**Results on defect formation energy and density of states near the Fermi level for point defects in crystals that contain niobium**

Calculations with r2SCAN in VASP 6.6.1 have now been completed for 8 point defects in crystals that contain niobium, and the table presents the resulting defect formation energy and density of states near the Fermi level.

```
crystal     crystal structure                                             defect  defect formation energy (eV)  DOS within 0.4 eV of the Fermi level (states/eV per atom)
ZrNb3B8                P6/mmm          B vacancy (site 1 of 2), cell of 23 atoms                         0.896                                                      0.230
Hf2NbCN2                 P3m1                   C interstitial, cell of 25 atoms                         4.021                                                      0.274
ZrHf4NbN6                P3m1  Nb-on-Hf antisite (site 3 of 4), cell of 36 atoms                         1.473                                                      0.278
TiTa2NbC4                 R3m  Ti-on-Ta antisite (site 2 of 2), cell of 32 atoms                        -1.037                                                      0.315
TiNb2MoSi8               C222                       Nb vacancy, cell of 23 atoms                         3.291                                                      0.324
TaNb3AsP3                  Cm   P-on-Nb antisite (site 1 of 3), cell of 24 atoms                         4.368                                                      0.364
Nb6C5N                  P-31m          C vacancy (site 1 of 3), cell of 35 atoms                         0.581                                                      0.413
NbMo                     Cmm2         Nb vacancy (site 3 of 3), cell of 23 atoms                         3.647                                                      0.783
```

Among all entries, the defect formation energy is highest for the P-on-Nb antisite in TaNb3AsP3, with 4.368 eV, and lowest for the Ti-on-Ta antisite in TiTa2NbC4, with -1.037 eV. For these crystals, density of states near the Fermi level and defect formation energy appear to vary independently of each other. The C interstitial in Hf2NbCN2 and the Nb-on-Hf antisite in ZrHf4NbN6 show that a similar density of states near the Fermi level need not imply a similar defect formation energy: their densities of states near the Fermi level are 0.274 states/eV per atom and 0.278 states/eV per atom, their defect formation energies 4.021 eV and 1.473 eV. The defects are neutral, and their energies refer to atoms exchanged with the pure elements.